# A table of change in volume per atom and distance to the site's neighbours for point defects in crystals that contain selenium

The table lists the change in volume per atom and distance to the site's neighbours of 8 point defects in crystals that contain selenium. All values were calculated with SevenNet-0 in SevenNet 0.13.0.

| crystal | crystal structure | defect | change in volume (%) | mean distance to neighbours (Å) |
|---|---|---|---|---|
| ZnHgTeSe | Pmm2 | As-doped, cell of 32 atoms | −1.354 | 2.5146 |
| Zn3Te2Se | P3m1 | 16.7% Ga | 1.903 | 2.7346 |
| PbSe2 | I4/mcm | 25% V | −10.048 | 2.7609 |
| MgHgSe2 | P3m1 | 12.5% Sb | 2.614 | 2.7780 |
| Pb4SeS3 | I4/mmm | As-doped, cell of 32 atoms | −0.342 | 3.0033 |
| CdSe | wurtzite | 5.56% I | 1.421 | 3.0185 |
| CaSe | rock salt | Te-doped, cell of 32 atoms | 1.622 | 3.0727 |
| Bi2SeO2 | I4/mmm | I-doped, cell of 25 atoms | 1.420 | 3.6119 |

In this table, distance to the site's neighbours and change in volume per atom show no clear relation. For change in volume per atom, MgHgSe2 with 12.5% Sb stands at the top with 2.614 %. PbSe2 with 25% V stands at the bottom with −10.048 %.